Below are 7 crystals that contain iridium with their net spin moment per atom, density and degree of spin polarisation near the Fermi level. All values were calculated with PBEsol using VASP 6.6.1.

```json
[
  {"crystal": "GdScIr4 (F-43m)", "net moment per atom (μB)": 1.2, "density (g/cm³)": 15.7, "degree of spin polarisation (%)": 2.79},
  {"crystal": "Mn2Au3Ir3 (P-4m2)", "net moment per atom (μB)": 0.9, "density (g/cm³)": 17.9, "degree of spin polarisation (%)": 41.83},
  {"crystal": "NdIrO3 (cubic perovskite)", "net moment per atom (μB)": 0.6, "density (g/cm³)": 10.4, "degree of spin polarisation (%)": 73.95},
  {"crystal": "Ta4Fe2IrOs (R-3m)", "net moment per atom (μB)": 0.4, "density (g/cm³)": 16.7, "degree of spin polarisation (%)": 28.35},
  {"crystal": "MnIr5 (Cmmm)", "net moment per atom (μB)": 0.3, "density (g/cm³)": 20.6, "degree of spin polarisation (%)": 25.36},
  {"crystal": "CoIr2Ru2 (R3m)", "net moment per atom (μB)": 0.3, "density (g/cm³)": 16.3, "degree of spin polarisation (%)": 9.23},
  {"crystal": "Ni2CuIr3 (P3m1)", "net moment per atom (μB)": 0.2, "density (g/cm³)": 16.5, "degree of spin polarisation (%)": 13.47}
]
```

NdIrO3 has the highest degree of spin polarisation near the Fermi level (73.95 %), while GdScIr4 has the lowest degree of spin polarisation near the Fermi level (2.79 %). In this table the degree of spin polarisation near the Fermi level and the net spin moment per atom show no clear relation.